### Table of minimum direct gap, ionisation energy and electron affinity for films with (100) faces that contain carbon

The following table covers 7 films with (100) faces that contain carbon. The minimum direct gap, ionisation energy and electron affinity given there were calculated in GPAW with HSE06@PBE. The structures were not relaxed in these calculations but had been relaxed with PBE before.

```json
[
  {"crystal": "Na4ZrCO6(100)", "crystal structure": "C2", "film": "9.3 Å", "minimum direct gap (eV)": 4.52, "ionisation energy (eV)": 5.63, "electron affinity (eV)": 1.3},
  {"crystal": "CaPbB4C4(100)", "crystal structure": "I422", "film": "5.4 Å", "minimum direct gap (eV)": 1.23, "ionisation energy (eV)": 4.91, "electron affinity (eV)": 3.7},
  {"crystal": "Si2SnC3(100)", "crystal structure": "Imm2", "film": "9.7 Å", "minimum direct gap (eV)": 1.37, "ionisation energy (eV)": 5.65, "electron affinity (eV)": 4.6},
  {"crystal": "Cs2C2SN2O(100)", "crystal structure": "–", "film": "8 Å, O at the surface", "minimum direct gap (eV)": 5.21, "ionisation energy (eV)": 6.07, "electron affinity (eV)": 0.9},
  {"crystal": "CO2(100)", "crystal structure": "P4_12_12", "film": "8.2 Å", "minimum direct gap (eV)": 7.38, "ionisation energy (eV)": 10.78, "electron affinity (eV)": 3.5},
  {"crystal": "Si5Ge2C(100)", "crystal structure": "I-4", "film": "13.2 Å", "minimum direct gap (eV)": 0.93, "ionisation energy (eV)": 5.13, "electron affinity (eV)": 4.3},
  {"crystal": "Si3Pb2C5(100)", "crystal structure": "C2", "film": "11.2 Å", "minimum direct gap (eV)": 1.49, "ionisation energy (eV)": 4.35, "electron affinity (eV)": 3.0}
]
```

Crystals with a larger electron affinity tend, on the whole, to have a smaller minimum direct gap. An exception can be seen in CO2(100), whose electron affinity (3.5 eV) is larger than that of Na4ZrCO6(100) (1.3 eV), while its minimum direct gap (7.38 eV) is larger than that of Na4ZrCO6(100) (4.52 eV). The minimum direct gap is largest for CO2(100) and smallest for Si5Ge2C(100), at 7.38 eV and 0.93 eV.